In the table, 13 crystals of space group Pm are listed together with their volume per atom, density and effective electron mass, obtained from r2SCAN calculations performed in VASP.

| crystal | volume per atom (Å³) | density (g/cm³) | electron mass (mₑ) |
|---|---|---|---|
| Bi4SeS3I4 | 33.40 | 6.293 | 0.4 |
| Cd10Te3Se5S2 | 29.98 | 5.444 | 0.1 |
| MgZn3Cd4Te5Se3 | 29.92 | 5.359 | 0.1 |
| Cd4TeSeS2 | 28.51 | 5.245 | 0.1 |
| Zn3CdTe2Se2 | 26.95 | 5.559 | 0.1 |
| Al3GaSb3P | 26.88 | 4.224 | 0.2 |
| Al3Ga2InP6 | 21.20 | 3.401 | 0.3 |
| Mg3Zn5S8 | 20.66 | 3.297 | 0.2 |
| NaAgH2S2 | 17.76 | 3.070 | 0.3 |
| Ge2SnN4 | 13.81 | 5.496 | 0.2 |
| Ge5SnN8 | 13.04 | 5.403 | 0.2 |
| Zr3Si4SnS2O14 | 12.52 | 4.380 | 0.8 |
| WGeO5 | 11.32 | 7.050 | 0.7 |

The densities range from 3.070 g/cm³ for NaAgH2S2 to 7.050 g/cm³ for WGeO5. When the volume per atom is compared with the density across the table, no systematic trend emerges. The relation used is density = mean atomic mass / volume per atom, with the mass in u and the volume in Å³. Multiplication by 1.6605 yields the density in g/cm³. The 3 crystals that contain germanium have a mean density of 5.983 g/cm³, against 4.627 g/cm³ for the rest.